Computed formation energy and density across crystals that contain cobalt

Calculated formation energy and density for 8 crystals that contain cobalt (PBE, CP2K). The mean atomic mass is not a calculated result but follows from the formula.

```
crystal                formation energy (eV/atom)  mean atomic mass (u)  density (g/cm³)
NaCoO2 (R-3m)                             −1.3035                  28.5            4.843
TiCoAs (half-Heusler)                     −0.8048                  60.6            6.814
HfGa5Co (P4/mmm)                          −0.3562                  83.7            8.524
CoRu3Si8 (Pm-3m)                          −0.2696                  48.9            5.527
ZrCo6Ge6 (P6/mmm)                         −0.2440                  67.7            8.373
CoNi3Ge4 (R3)                             −0.1015                  65.7            8.206
CoW4P (P4/mcc)                            −0.0999                 137.5           16.224
CoSb2 (Pnnm)                              −0.0519                 100.8            7.990
```

CoW4P has the highest density, at 16.224 g/cm³. NaCoO2 has the lowest, at 4.843 g/cm³. On the whole, crystals with a higher density also have a higher mean atomic mass, though not without exception. The trend fails for ZrCo6Ge6 and CoSb2. Although the density of ZrCo6Ge6 is higher (8.373 g/cm³, against 7.990 g/cm³), its mean atomic mass is lower, at 67.7 u against 100.8 u. Density is mean atomic mass over volume per atom. The atoms of CoSb2 are heavier than those of ZrCo6Ge6, but they occupy 20.95 Å³ each against 13.43 Å³, and that is why CoSb2 comes out less dense.